## Table of band gap, ionisation energy and electron affinity for single layers

The 8 single layers in this table are compared by band gap, ionisation energy and electron affinity. The calculations used r2SCAN and were run in GPAW. The structures were not relaxed with the method used here but were obtained earlier with PBE.

| crystal | band gap (eV) | ionisation energy (eV) | electron affinity (eV) |
|---|---|---|---|
| HfSnS4 | 0.680 | 6.957 | 6.28 |
| SnS2 | 1.897 | 7.146 | 5.25 |
| Sc2Ge2S5 | 1.238 | 6.250 | 5.01 |
| Ge2Sb2S5 | 0.805 | 5.654 | 4.85 |
| MnBi2S4 | 1.246 | 5.923 | 4.68 |
| MnBi2Se4 | 0.974 | 5.556 | 4.58 |
| VReMo2S8 | 1.407 | 5.934 | 4.53 |
| MnBi2Te4 | 1.057 | 5.056 | 4.00 |

HfSnS4 has the largest electron affinity in the table (6.28 eV). The smallest electron affinity is found for MnBi2Te4 (4.00 eV). Crystals with a higher ionisation energy tend to have a larger electron affinity. The tendency does not hold for VReMo2S8 and Ge2Sb2S5. The ionisation energy of VReMo2S8, 5.934 eV, is higher than that of Ge2Sb2S5, 5.654 eV, but its electron affinity, 4.53 eV, is smaller than the 4.85 eV of Ge2Sb2S5. Of the crystals in the table, 3 contain manganese. Their mean electron affinity is 4.42 eV, against 5.18 eV for the remaining crystals.